Calculated maximum shift of a host atom, maximum atomic spin moment and outward shift of the neighbours for point defects in crystals that contain chromium

We calculated the maximum shift of a host atom, maximum atomic spin moment and outward shift of the neighbours of 8 point defects in crystals that contain chromium with PBEsol in VASP, and the table collects the results.

<table>
<tr><th>crystal</th><th>crystal structure</th><th>defect</th><th>max. shift of a host atom (Å)</th><th>max. spin moment of an atom (μB)</th><th>mean outward shift of neighbours (Å)</th></tr>
<tr><td>CrCuS2</td><td>R3m</td><td>S vacancy (6-fold site), cell of 27 atoms</td><td>0.55</td><td>2.87</td><td>-0.24</td></tr>
<tr><td>MgCr2O4</td><td>I4_1/amd</td><td>O vacancy, cell of 27 atoms</td><td>0.13</td><td>2.79</td><td>-0.07</td></tr>
<tr><td>MnCrO4</td><td>Cmmm</td><td>Cr vacancy, cell of 23 atoms</td><td>0.18</td><td>2.25</td><td>0.12</td></tr>
<tr><td>CrSb2</td><td>I4/mcm</td><td>Sb vacancy, cell of 23 atoms</td><td>0.17</td><td>2.21</td><td>-0.03</td></tr>
<tr><td>Cr3Si</td><td>Pm-3n</td><td>Cr vacancy, cell of 31 atoms</td><td>0.07</td><td>0.03</td><td>-0.02</td></tr>
<tr><td>Cr3Pt</td><td>Pm-3n</td><td>Cr-on-Pt antisite, cell of 32 atoms</td><td>0.08</td><td>0.03</td><td>-0.08</td></tr>
<tr><td>Cr2GeC</td><td>P6_3/mmc</td><td>Ge vacancy, cell of 31 atoms</td><td>0.06</td><td>0.02</td><td>0.02</td></tr>
<tr><td>CrMoN2</td><td>Pmm2</td><td>Cr-on-Mo antisite, cell of 32 atoms</td><td>0.05</td><td>0.00</td><td>-0.04</td></tr>
</table>

- Among these crystals, the Cr-on-Mo antisite in CrMoN2 has the smallest maximum atomic spin moment, 0.00 μB, while that of the S vacancy in CrCuS2 is largest, 2.87 μB.
- Crystals with a larger maximum atomic spin moment mostly have a larger maximum shift of a host atom as well.
- The O vacancy in MgCr2O4 and the Cr vacancy in MnCrO4 go against this tendency: the O vacancy in MgCr2O4 has the larger maximum atomic spin moment (2.79 μB against 2.25 μB), yet its maximum shift of a host atom, 0.13 Å, is smaller than that of the Cr vacancy in MnCrO4, 0.18 Å.